The table that follows reports the effective electron mass, mean nearest-neighbour distance and band gap of 12 crystals that contain zinc, each calculated with HSE06 in the unnamed code.

\begin{tabular}{lrrr}
\hline
crystal & electron mass (mₑ) & mean nearest-neighbour distance (Å) & band gap (eV) \\
\hline
ZnHgSe2 (Cm) & 0.073 & 2.5244 & 0.900 \\
ZnGeP2 (P-4m2) & 0.176 & 2.3535 & 0.920 \\
ZnCd2HgSe4 (Cm) & 0.091 & 2.5684 & 1.131 \\
ZnSiP2 (P-4m2) & 0.480 & 2.2967 & 1.462 \\
Zn3HgSe4 (Cm) & 0.105 & 2.4942 & 1.471 \\
Zn2GaAgTe4 (I-42m) & 0.107 & 2.6628 & 1.623 \\
SrZn2O3 (Cmmm) & 0.352 & 2.0391 & 1.787 \\
ZnTe (R3m) & 0.116 & 2.6601 & 2.172 \\
ZnS (R3m) & 0.198 & 2.3489 & 3.325 \\
MgZnC2N4 (P2/m) & 0.564 & 1.4636 & 3.434 \\
ZnCN2 (R-3m) & 0.620 & 1.4628 & 3.473 \\
MgZnS2 (P3m1) & 0.222 & 2.3760 & 3.622 \\
\hline
\end{tabular}

There is a broad tendency for the band gap to be larger in crystals whose effective electron mass is larger. Compare ZnSiP2 with ZnTe. The effective electron mass is larger for ZnSiP2 (0.480 mₑ against 0.116 mₑ), but the band gap of ZnSiP2 is smaller (1.462 eV against 2.172 eV). The mean band gap is 1.167 eV among the 3 crystals that contain selenium and 2.424 eV among the rest. Whether all of these crystals can be made is not something these calculations reveal, and some of them have so far existed only on paper.